# Calculated density and volume per atom of crystals of space group I-42d

Below are 14 crystals of space group I-42d. Their density and volume per atom come from calculations with PET-OMat-S in UPET 0.3.1. The mean atomic mass is not a calculated result. It follows from the formula.

| crystal | density (g/cm³) | volume per atom (Å³) | mean atomic mass (u) |
|---|---|---|---|
| Cd2SeS | 4.99 | 28.0 | 84.0 |
| GaAgTe2 | 5.66 | 31.7 | 108.2 |
| MgSnAs2 | 4.25 | 28.6 | 73.2 |
| Zn2SiO4 | 4.48 | 11.8 | 31.8 |
| In2SbAs | 5.37 | 32.9 | 106.6 |
| KInSe2 | 3.74 | 34.6 | 78.0 |
| GaInN2 | 6.41 | 13.8 | 53.1 |
| CuPN2 | 5.21 | 9.8 | 30.6 |
| MgHgS2 | 4.82 | 24.9 | 72.3 |
| ScInN2 | 5.07 | 15.4 | 46.9 |
| MgCdTe2 | 4.59 | 35.4 | 98.0 |
| InAgSe2 | 5.45 | 29.0 | 95.2 |
| Ga2SiS | 3.72 | 22.3 | 49.9 |
| ZnSnP2 | 4.40 | 23.2 | 61.5 |

There is a trend in the table. Crystals with a higher mean atomic mass tend to have a larger volume per atom. GaAgTe2 does not fit the trend when compared with KInSe2. It has the higher mean atomic mass of the two (108.2 u and 78.0 u). However, its volume per atom is smaller (31.7 Å³ and 34.6 Å³). The 3 crystals that contain nitrogen have a mean volume per atom of 13.0 Å³. For the rest, the mean is 27.5 Å³. The largest volume per atom belongs to MgCdTe2, with 35.4 Å³. The smallest volume per atom belongs to CuPN2, with 9.8 Å³.